### Single layers and their calculated density of states near the Fermi level, work function and energy above the bulk

The table below lists the density of states near the Fermi level, work function and energy above the bulk of 11 single layers, as calculated with PBE+D3(BJ) in GPAW.

```
crystal     DOS within 0.2 eV of the Fermi level (states/eV per atom)  work function (eV)  energy above the bulk (J/m²)
Ni3CuI8                                                         0.457                5.25                           0.3
CoO2                                                            0.711                7.64                           0.3
TaSnSeS3                                                        0.387                5.38                           0.4
Cu2Sb2Se5                                                       0.594                4.88                           0.5
FeS                                                             0.495                4.79                           0.5
YNbSe4                                                          0.159                5.69                           0.5
HfNbS4                                                          0.413                5.37                           0.5
NbFeSe4                                                         0.270                4.71                           0.5
HfTiTe2Se2                                                      0.287                4.95                           0.5
VAlTe4                                                          0.596                4.90                           0.5
FeRuTeC                                                         0.806                4.16                           0.6
```

- In this table, density of states near the Fermi level and work function show no clear relation to each other.
- For the 3 entries that contain niobium, the density of states near the Fermi level averages 0.281 states/eV per atom, compared with 0.542 states/eV per atom for all other entries.
- The highest density of states near the Fermi level in this set belongs to FeRuTeC (0.806 states/eV per atom), and the lowest density of states near the Fermi level belongs to YNbSe4 (0.159 states/eV per atom).